Minimum direct gap and lattice parameter a of crystals of space group P4mm

This table holds calculated values of the minimum direct gap and lattice parameter a for 9 crystals of space group P4mm. All calculations used PBE+U and were run in Quantum ESPRESSO.

```
crystal,minimum direct gap (eV),a (Å)
Ba2TiSnO6,2.631,5.796
HfTiPb2O6,2.873,5.704
NaTi2BiO6,2.946,5.409
HfPbO3,2.679,4.158
BaTiO3,2.517,4.027
BaSrTi2O6,2.543,3.987
SrTiO3,2.617,3.957
SrTi2PbO6,2.662,3.954
PbTiO3,2.896,3.857
```

In this table, the minimum direct gap and the lattice parameter a show no clear relation. Splitting the table helps here: 3 crystals contain barium, with a mean minimum direct gap of 2.564 eV, while the other crystals average 2.779 eV.